# Crystals that contain lithium with their computed minimum direct gaps

Listed are 15 crystals that contain lithium together with their minimum direct gaps. The numbers come from calculations with PBE+D3, run in CP2K. Structures were relaxed with PBE first, and the properties were then calculated on those fixed structures with a different method. The mean atomic mass in the table is taken from the formula, not from the calculations.

| crystal | structure | mean atomic mass (u) | minimum direct gap (eV) |
|---|---|---|---|
| CsLiBr2 | P4/nmm | 74.91 | 4.433 |
| Li2ZnCdP2 | R3m | 42.27 | 0.842 |
| CaLiInF6 | P-31c | 30.65 | 5.509 |
| LiCuO | I4/mmm | 28.83 | 1.690 |
| Li4SiGeS6 | Cm | 26.74 | 2.394 |
| CaLiGaF6 | P-31c | 25.64 | 6.413 |
| RbLi3O2 | P-3m1 | 23.05 | 1.965 |
| CaLiAlF6 | P-31c | 20.89 | 7.671 |
| NaLiCl2O8 | Amm2 | 19.07 | 5.643 |
| Li16Sb2N8O | R-3 | 17.87 | 2.615 |
| Li2MgSi2O6 | R-3 | 17.30 | 3.893 |
| NaLi3C2O6 | C2/m | 13.65 | 4.044 |
| KLiH2O2 | Pm | 13.34 | 3.022 |
| Li3P | P6_3/mmc | 12.95 | 2.253 |
| Li2O | antifluorite | 9.96 | 5.198 |

Knowing the minimum direct gap of a crystal here tells you little about its mean atomic mass, because the two do not track each other in any clear way. Of all entries, CaLiAlF6 has the largest minimum direct gap (7.671 eV) and Li2ZnCdP2 has the smallest minimum direct gap (0.842 eV). A mean minimum direct gap of 6.531 eV is found for the 3 crystals that contain calcium, against 3.166 eV for the remaining ones.